## Crystals that contain magnesium: calculated density and mean nearest-neighbour distance

Calculations with PBE+D3 in GPAW have given us the density and mean nearest-neighbour distance of 9 crystals that contain magnesium, which are set out in the table below. We list the mean atomic mass only for reference, since it follows from the chemical formula and not from the calculations.

```
crystal,structure,density (g/cm³),mean atomic mass (u),mean nearest-neighbour distance (Å)
MgZnO2,P-4m2,4.2,30.42,1.982
MgO,zinc blende,2.8,20.15,1.987
MgF2,rutile,3.1,20.77,2.000
Mg3ZnO4,Pmmm,4.4,25.29,2.108
Mg2Si,antifluorite,2.1,25.56,2.720
Mg2Ge,antifluorite,3.2,40.41,2.745
MgZnBiI,P3m1,4.9,106.39,2.754
LiMg2Ga,Heusler,2.9,31.32,2.869
Mg2Sn,antifluorite,3.6,55.77,2.915
```

- As the mean atomic mass becomes higher, the mean nearest-neighbour distance generally becomes larger as well, though a few crystals may depart from this pattern.
- This tendency does not hold everywhere. MgZnO2 has a higher mean atomic mass than MgF2 (30.42 u against 20.77 u), yet its mean nearest-neighbour distance of 1.982 Å is smaller than the 2.000 Å of MgF2.
- Along Mg2Si 2.720 Å, Mg2Ge 2.745 Å, Mg2Sn 2.915 Å, where only one element is replaced by the next one down its group, each step brings a rise in the mean nearest-neighbour distance.
- The mean nearest-neighbour distance ranges from 1.982 Å for MgZnO2 up to 2.915 Å for Mg2Sn.